Point defects in crystals that contain silicon: computed maximum shift of a host atom, defect formation energy and gap between filled and empty levels

The following maximum shift of a host atom, defect formation energy and gap between filled and empty levels of 7 point defects in crystals that contain silicon were calculated with the unnamed code at the r2SCAN+rVV10 level.

```
crystal	crystal structure	defect	max. shift of a host atom (Å)	defect formation energy (eV)	gap between filled and empty levels (eV)
CdSiSnO5	C2/c	Si-on-Sn antisite, cell of 48 atoms	0.3	-2.30	2.8
SiGe	zinc blende	Si-on-Ge antisite, cell of 32 atoms	0.0	-0.05	0.7
SiSnS4	P-4m2	Si-on-S antisite (next to 2 Si), cell of 24 atoms	0.1	3.10	0.6
Si3Ge5Sn2	Imm2	Ge-on-Si antisite (site 1 of 2), cell of 30 atoms	0.0	-0.02	0.4
Si4Ge5Sn	I-4m2	Si interstitial, cell of 31 atoms	0.2	4.21	0.0
Si9GeSn2	P31m	Cu interstitial, cell of 37 atoms	0.0	1.45	0.0
Si3Ge2	Imm2	Si vacancy (site 3 of 6), cell of 29 atoms	0.2	3.55	0.0
```

A higher defect formation energy generally goes with a smaller gap between filled and empty levels across these crystals. The Si-on-S antisite in SiSnS4 and the Ge-on-Si antisite in Si3Ge5Sn2 go against this tendency: the Si-on-S antisite in SiSnS4 has the higher defect formation energy (3.10 eV against -0.02 eV), yet its gap between filled and empty levels is larger (0.6 eV against 0.4 eV).

All defects are in the neutral state. Their energies refer to exchange of atoms with the pure elements.